# Computed volume per atom, density and formation energy in crystals of two elements

This table gives calculated values of the volume per atom, density and formation energy for 19 crystals of two elements. The calculations used MACE-MPA-0 as implemented in MACE. Mean atomic masses are given for reference. They follow from the chemical formulas and are not results of the calculations.

| crystal | structure | mean atomic mass (u) | volume per atom (Å³) | density (g/cm³) | formation energy (eV/atom) |
|---|---|---|---|---|---|
| Si3Sn | P-3m1 | 50.74 | 23.918 | 3.52 | 0.1253 |
| Si5Ge9 | R3m | 56.72 | 22.195 | 4.24 | 0.0198 |
| SrAl4 | I4/mmm | 39.11 | 22.069 | 2.94 | −0.2318 |
| EuSi2 | P4_132 | 69.38 | 21.956 | 5.25 | −0.4086 |
| CaPt5 | P6/mmm | 169.25 | 18.641 | 15.08 | −0.5320 |
| Nb3Pt4 | I4/mmm | 151.29 | 16.837 | 14.92 | −0.5595 |
| NbAl2 | Fddd | 48.96 | 16.814 | 4.83 | −0.2721 |
| Pt3Ge2 | Cmcm | 146.10 | 16.424 | 14.77 | −0.4408 |
| Ti3Si | P4_2/n | 42.92 | 16.219 | 4.39 | −0.5024 |
| AgPt3 | Cu3Au type | 173.28 | 15.886 | 18.11 | 0.0555 |
| Hf8C5 | R-3m | 114.46 | 15.201 | 12.50 | −0.8146 |
| Pt3Re | I4/mmm | 192.86 | 15.169 | 21.11 | −0.0330 |
| Nb7Co6 | R-3m | 77.23 | 14.411 | 8.90 | −0.1919 |
| Cu3Au | P-6m2 | 96.90 | 13.962 | 11.52 | 0.0667 |
| NiRu2 | I4/mmm | 86.94 | 13.126 | 11.00 | 0.1354 |
| V3Si | Pm-3n | 45.23 | 12.692 | 5.92 | −0.4615 |
| ZrN | rock salt | 52.62 | 12.243 | 7.14 | −1.7436 |
| ZnNi | R-3m | 62.04 | 12.193 | 8.45 | −0.1413 |
| CaB6 | Pm-3m | 14.99 | 10.058 | 2.47 | −0.4202 |

No consistent pattern links the volume per atom to the density in these data. A crystal's density is its mean atomic mass over its volume per atom. If the mass is given in u and the volume in Å³, the factor 1.6605 converts the result to g/cm³. Of the crystals in the table, Si3Sn has the largest volume per atom at 23.918 Å³, and CaB6 has the smallest, at 10.058 Å³.